## Calculated distance to the site's neighbours and change in volume per atom for sulfur-doped crystals that contain tellurium

The table gives calculated values of the distance to the site's neighbours and change in volume per atom for 9 sulfur-doped crystals that contain tellurium. The calculations were done in SevenNet with SevenNet-l3i5.

```
crystal      crystal structure                     defect  mean distance to neighbours (Å)  change in volume (%)
Zn4TeSe3                 P-43m  S-doped, cell of 32 atoms                           2.3799                -2.419
AlAgTe2                  I-42d  S-doped, cell of 32 atoms                           2.4989                -2.261
InCuTe2                  I-42d  S-doped, cell of 32 atoms                           2.4729                -2.240
MgCd5Te3Se3               P3m1  S-doped, cell of 36 atoms                           2.5746                -1.982
CaTe                 rock salt  S-doped, cell of 32 atoms                           3.0286                -1.934
Mg2AlAgTe4               I-42m  S-doped, cell of 40 atoms                           2.5252                -1.887
BaTe                 rock salt  S-doped, cell of 32 atoms                           3.3507                -1.361
ThBaTe4                   C2/m  S-doped, cell of 36 atoms                           2.5053                -1.038
CsCaYTe3                  Cmcm  S-doped, cell of 36 atoms                           2.7238                -0.960
```

As a rough trend, the change in volume per atom is larger for crystals whose distance to the site's neighbours is larger. An exception is S-doped CaTe: its distance to the site's neighbours is larger than that of S-doped ThBaTe4 (3.0286 Å against 2.5053 Å), yet its change in volume per atom is smaller (-1.934 % against -1.038 %). Looking at the distance to the site's neighbours, the two ends of the range are S-doped BaTe with 3.3507 Å and S-doped Zn4TeSe3 with 2.3799 Å.